**Notes on crystals of space group P3m1 that contain fluorine: formation energy, band gap and lattice parameter a**

Calculations with PBEsol in the unnamed plane-wave code give the formation energy, band gap and lattice parameter a of 6 crystals of space group P3m1 that contain fluorine. The table collects the results.

| crystal | formation energy (eV/atom) | band gap (eV) | a (Å) |
|---|---|---|---|
| Cu2IF | -0.44 | 0.000 | 4.009 |
| LiCuBrF | -1.24 | 0.213 | 4.106 |
| MgZnAsF | -1.08 | 0.511 | 4.570 |
| La2HSeSF | -2.34 | 1.713 | 4.111 |
| KTiTlF6 | -3.00 | 3.763 | 5.817 |
| BaSrPbF6 | -3.39 | 4.766 | 4.203 |

The lattice parameter a and the band gap tend to rise together. Where the lattice parameter a is larger, the band gap is mostly larger too. Compare MgZnAsF and La2HSeSF. The lattice parameter a of MgZnAsF is larger, at 4.570 Å against 4.111 Å. Yet its band gap is smaller: 0.511 eV against 1.713 eV. Among these crystals, the lattice parameter a of KTiTlF6 is largest, namely 5.817 Å. That of Cu2IF is smallest, namely 4.009 Å.